A look at the minimum direct gap, elastic constant C33 and bulk modulus of crystals of three elements

What follows is a table of minimum direct gap, elastic constant C33 and bulk modulus for 6 crystals of three elements, all of it calculated with SCAN in VASP.

| crystal | minimum direct gap (eV) | C33 (GPa) | bulk modulus (GPa) |
|---|---|---|---|
| Ba3SeS2 (P-6m2) | 2.6 | 85 | 43 |
| Al3SbAs2 (P3m1) | 1.1 | 138 | 68 |
| YAlN2 (P4/mmm) | 0.8 | 355 | 184 |
| Al4Sb3As (I-42m) | 1.3 | 92 | 61 |
| YAlO3 (R32) | 4.9 | 235 | 190 |
| Al2SbAs (P-4m2) | 1.0 | 100 | 65 |

The elastic constants C33 range from 85 GPa for Ba3SeS2 up to 355 GPa for YAlN2. The elastic constant C33 and the bulk modulus largely move in step: the higher the one, the higher the other, as a rule. YAlN2 and YAlO3 break the pattern. With 355 GPa, YAlN2 has the higher elastic constant C33 (against 235 GPa for YAlO3), while its bulk modulus of 184 GPa is lower than the 190 GPa of YAlO3.